# Crystals of space group R3m compared by density, volume per atom and density of states near the Fermi level

I run PBE calculations in Quantum ESPRESSO for 16 crystals of space group R3m, and the table shows the resulting density, volume per atom and density of states near the Fermi level.

```
crystal     density (g/cm³)  volume per atom (Å³)  DOS within 0.2 eV of the Fermi level (states/eV per atom)
Si4Ge5Sn              4.215                23.407                                                        0.1
NbBC2                 5.149                10.298                                                        0.1
Ti2Ta2NbC5            9.362                10.830                                                        0.3
AlSbAsP               3.920                26.968                                                        0.3
ZrHf2Nb2N5           10.245                11.411                                                        0.4
BaHfCCl               7.217                20.897                                                        0.4
ZrAgS2                5.567                19.627                                                        0.4
TiW2Si2C5             7.381                11.964                                                        0.4
Ta3VMoC5             11.727                10.617                                                        0.4
HfTi3VN5              7.466                 9.854                                                        0.5
VWAsC                10.352                12.901                                                        0.6
TiBiO3                7.840                12.914                                                        0.7
TiWSiC                8.588                13.138                                                        0.7
MgOsP2                5.478                20.953                                                        0.9
K2Ba3Sr3              2.498                62.568                                                        1.4
LaY                   5.433                34.813                                                        1.6
```

As a rule, though not a strict one, a crystal with a larger volume per atom has a lower density. TiWSiC and NbBC2 go against this: TiWSiC has the larger volume per atom (13.138 Å³ against 10.298 Å³), yet its density is higher, 8.588 g/cm³ against 5.149 g/cm³.

TiWSiC has the larger volume per atom, yet it is denser than NbBC2. The reason is that its atoms are heavier on average, 68.0 u against 31.9 u, and density is the mean atomic mass divided by the volume per atom. K2Ba3Sr3 has the lowest density, 2.498 g/cm³, and Ta3VMoC5 the highest, 11.727 g/cm³. Averaged over the crystals that contain vanadium, 3 in all, the density is 9.848 g/cm³. For the rest it is 6.376 g/cm³.